This table holds ionisation energy, minimum direct gap and electron affinity for 10 films that contain carbon. The values come from PBE+D3(BJ) calculations run in VASP 6.6.1. All structures used here come from a prior relaxation with PBEsol.

```
crystal	crystal structure	film	ionisation energy (eV)	minimum direct gap (eV)	electron affinity (eV)
SnC(11-20)	wurtzite	5.3 Å, H-capped	5.008	3.16	2.0
GeSn2C(11-20)	R3m	7.8 Å	4.218	0.34	4.0
LiC(010)	Immm	7.2 Å	6.161	2.77	3.6
SiC(110)	zinc blende	6.2 Å, H-capped	5.173	2.44	2.7
Al4C3(11-20)	R-3m	8.3 Å	4.761	1.20	3.8
Si3SnC4(11-20)	P3m1	8.0 Å	5.016	0.59	4.5
Si2GeC(100)	Pmn2_1	8.5 Å	4.769	0.73	4.4
KC(100)	Immm	4.7 Å	3.592	2.74	0.9
SnGeSiC(11-20)	P3m1	3.7 Å	4.754	0.77	4.0
CO2(0001)	P3_121	7.7 Å	9.211	5.60	3.8
```

No crystal here exceeds the minimum direct gap of CO2(0001), which is 5.60 eV, and none falls below that of GeSn2C(11-20), which is 0.34 eV. In most pairs, the crystal with the larger minimum direct gap has the smaller electron affinity. An exception appears with CO2(0001) (minimum direct gap 5.60 eV, electron affinity 3.8 eV) and KC(100) (minimum direct gap 2.74 eV, electron affinity 0.9 eV): the crystal with the larger minimum direct gap, CO2(0001), has the larger electron affinity. The minimum direct gap hardly differs between LiC(010) and KC(100), at 2.77 eV and 2.74 eV, while the electron affinity is 3.6 eV for LiC(010) and 0.9 eV for KC(100). Averaged over the 3 crystals that contain germanium, the minimum direct gap is 0.61 eV, against 2.64 eV for the rest.